Listed below are 15 films that contain palladium together with their maximum atomic spin moment, density of states near the Fermi level and work function. The values come from PBE calculations performed in SIESTA. The crystal structures used here had previously been relaxed with PBEsol.

| crystal | crystal structure | film | max. spin moment of an atom (μB) | DOS within 0.2 eV of the Fermi level (states/eV per atom) | work function (eV) |
|---|---|---|---|---|---|
| Mn3AuPd2(010) | Cmmm | 12.0 Å | 4.274 | 0.6 | 4.084 |
| MnCoNiPd(110) | Pmm2 | 8.5 Å | 3.974 | 0.9 | 4.503 |
| FePd(11-20) | R-3m | 4.0 Å | 3.116 | 1.0 | 4.276 |
| Fe3Pd(110) | Fm-3m | 8.3 Å | 2.998 | 0.9 | 4.459 |
| Co3Pd2(110) | I4/mmm | 5.5 Å | 2.111 | 1.2 | 4.597 |
| CoNiPdPt(110) | P4mm | 5.6 Å | 2.106 | 1.5 | 4.766 |
| CoPd(10-10) | R-3m | 6.1 Å | 2.006 | 1.2 | 4.642 |
| Co2NiPd(110) | Pmmm | 8.3 Å | 1.866 | 1.2 | 4.871 |
| Co3Pd(110) | Pmmm | 6.2 Å | 1.853 | 1.1 | 4.867 |
| Co2Pd4Si3(010) | Amm2 | 5.2 Å | 0.923 | 0.7 | 4.582 |
| NiPd(11-20) | R-3m | 6.6 Å | 0.907 | 1.6 | 4.269 |
| NiAuPd2(110) | – | 8 Å, Au at the surface | 0.839 | 1.3 | 5.116 |
| Ni3PdPt(100) | – | 7 Å, Pt at the surface | 0.827 | 1.7 | 5.115 |
| Ni3Pd2(001) | – | 9 Å, Pd at the surface | 0.760 | 1.5 | 5.047 |
| InNi3Pd(100) | – | 7 Å, In at the surface | 0.577 | 1.4 | 4.208 |

The maximum atomic spin moments range from 0.577 μB for InNi3Pd(100) to 4.274 μB for Mn3AuPd2(010). There is a general tendency for the maximum atomic spin moment to decrease as the density of states near the Fermi level increases, with some departures from it.

One departure concerns Co3Pd2(110) and Co2Pd4Si3(010). The density of states near the Fermi level is 1.2 states/eV per atom for Co3Pd2(110) and 0.7 states/eV per atom for Co2Pd4Si3(010), while the maximum atomic spin moment is 2.111 μB and 0.923 μB respectively, so the maximum atomic spin moment of Co3Pd2(110) is larger despite the higher density of states near the Fermi level. A further exception is CoNiPdPt(110) compared with Co3Pd(110): the density of states near the Fermi level of CoNiPdPt(110) is higher (1.5 states/eV per atom against 1.1 states/eV per atom), yet its maximum atomic spin moment is larger (2.106 μB against 1.853 μB).